We consider 12 crystals of three elements. Their volume per atom, elastic constant C13, Poisson's ratio and elastic constant C33, given in the table, are results of PET-OMAD-S calculations carried out in UPET 0.3.1.

```
crystal   structure  volume per atom (Å³)  C13 (GPa)  Poisson's ratio  C33 (GPa)
WMoSe6       P4/mmm                  29.1      33.49             0.36     174.75
SrFe2P2      I4/mmm                  15.8      61.91             0.24      86.73
Ga7Sb3P4         R3                  23.2      32.22             0.26     130.16
Ca2ZnN2      I4/mmm                  15.6      41.68             0.28     223.06
MgHgTe2       I-42d                  34.0      34.01             0.40      42.99
YCo2Si2      I4/mmm                  14.2      94.24             0.23     240.44
ZnHg3Se4       P3m1                  27.1      37.20             0.36      92.93
CaPdTe       I4_1md                  24.5      55.68             0.38     145.59
KBiS2          R-3m                  26.6      23.86             0.25      66.34
MgNiO3          R-3                   9.3     109.18             0.28     245.12
InBN2         P-4m2                   9.9     146.33             0.27     416.58
CrW3O12         R-3                  12.6     -11.92            -0.04     120.61
```

- In most cases, the crystals whose volume per atom is larger are those whose elastic constant C33 is lower.
- The tendency does not hold in every case. Compare WMoSe6 and SrFe2P2: the former has the larger volume per atom (29.1 Å³ against 15.8 Å³), but its elastic constant C33 is higher (174.75 GPa against 86.73 GPa).
- The volume per atom ranges from 9.3 Å³ for MgNiO3 to 34.0 Å³ for MgHgTe2.